**Values of minimum direct gaps in crystals that contain lutetium**

The table lists the minimum direct gaps of 9 crystals that contain lutetium, calculated with PBEsol in CP2K. Geometries were taken from a prior relaxation with r2SCAN. Mean atomic masses are taken from the chemical formula, not calculated.

| crystal | structure | mean atomic mass (u) | minimum direct gap (eV) |
|---|---|---|---|
| Lu2Zr2O7 | Fd-3m | 58.58 | 2.318 |
| LuTaO4 | P-4m2 | 69.99 | 2.673 |
| Lu2ScAlO6 | I4/m | 51.79 | 3.557 |
| Lu3Y3Ta2O14 | C2 | 62.61 | 3.641 |
| LaLuAl2O6 | I-42m | 46.38 | 3.665 |
| LaLuMgO4 | Aem2 | 57.45 | 3.895 |
| Lu2NbAlO7 | Cm | 52.89 | 4.083 |
| LuYAl2O6 | Imm2 | 41.38 | 4.430 |
| LuBO3 | R-3c | 46.76 | 5.328 |

Across the table, the minimum direct gap largely falls as the mean atomic mass rises. LaLuMgO4 has a higher mean atomic mass than Lu2ScAlO6, 57.45 u against 51.79 u, but a larger minimum direct gap, 3.895 eV against 3.557 eV. This runs against the trend. Lu2NbAlO7 versus LaLuAl2O6 is a further counterexample: the mean atomic mass is higher for Lu2NbAlO7 (52.89 u against 46.38 u), whereas the minimum direct gap is larger for Lu2NbAlO7 (4.083 eV against 3.665 eV). With almost equal mean atomic masses, 46.38 u and 46.76 u, LaLuAl2O6 and LuBO3 still differ clearly in minimum direct gap: 3.665 eV against 5.328 eV.